## Computed surface energy, work function and mean nearest-neighbour distance for films with (001) faces

For 10 films with (001) faces, the surface energy, work function and mean nearest-neighbour distance were obtained from PBE calculations in SIESTA and are collected in the following table.

| crystal | crystal structure | film | surface energy (J/m²) | work function (eV) | mean nearest-neighbour distance (Å) |
|---|---|---|---|---|---|
| Al(001) | fcc | 22.2 Å | 1.0 | 4.08 | 2.856 |
| AuPt3(001) | C2/c | 9.1 Å | 1.5 | 5.54 | 2.764 |
| In3Ru(001) | P4_2/mnm | 10.8 Å | 1.3 | 4.02 | 2.726 |
| Mo(001) | bcc | 9.5 Å | 3.3 | 3.27 | 2.650 |
| Cu(001) | fcc | 3.6 Å | 1.8 | 4.64 | 2.514 |
| Ni4W(001) | I4/m | 7.1 Å | 3.1 | 4.28 | 2.461 |
| Zr2TiN3(001) | I4/mmm | 6.8 Å | 1.2 | 1.98 | 2.184 |
| NbC(001) | rock salt | 9.0 Å | 1.5 | 3.41 | 2.150 |
| TiB(001) | Pnma | 4.5 Å | 3.2 | 3.39 | 1.981 |
| CrF2(001) | P2_1/c | 9.4 Å | 0.9 | 4.54 | 1.976 |

The work function ranges from 1.98 eV for Zr2TiN3(001) to 5.54 eV for AuPt3(001). Within this set, the work function and the mean nearest-neighbour distance appear to be unrelated.